Calculations with r2SCAN in VASP 6.6.1 have now been completed for 17 single layers, and the table presents the resulting electron affinity and ionisation energy. The geometries were not relaxed in the present calculations. They had been relaxed earlier with PBE+D3(BJ).

| crystal | electron affinity (eV) | ionisation energy (eV) |
|---|---|---|
| MgCl2 | 1.630 | 8.6 |
| MgAl2H8 | 2.785 | 8.2 |
| WTeS | 3.466 | 5.0 |
| W5Se4S6 | 3.645 | 5.6 |
| MoSe2 | 3.834 | 5.5 |
| Ga4Te2SeS | 3.992 | 5.8 |
| PtTe2 | 4.093 | 4.9 |
| InSe | 4.198 | 6.3 |
| MgIn2Se4 | 4.328 | 5.6 |
| Pt5Se8S2 | 4.425 | 6.0 |
| PtS2 | 4.607 | 6.6 |
| Y2Se3 | 4.658 | 7.1 |
| CdMoTeO6 | 4.845 | 8.4 |
| ZrHf2S6 | 5.197 | 6.7 |
| ZrS2 | 5.296 | 6.7 |
| ZrTiN2Cl2 | 5.541 | 7.0 |
| TiS2 | 5.783 | 5.9 |

No clear relation between electron affinity and ionisation energy is apparent in this table. A distinction can be drawn between the 3 crystals that contain magnesium, with a mean ionisation energy of 7.5 eV, and the rest, with 6.2 eV. At the upper end of the range, MgCl2 reaches an ionisation energy of 8.6 eV. At the lower end stands PtTe2, with 4.9 eV.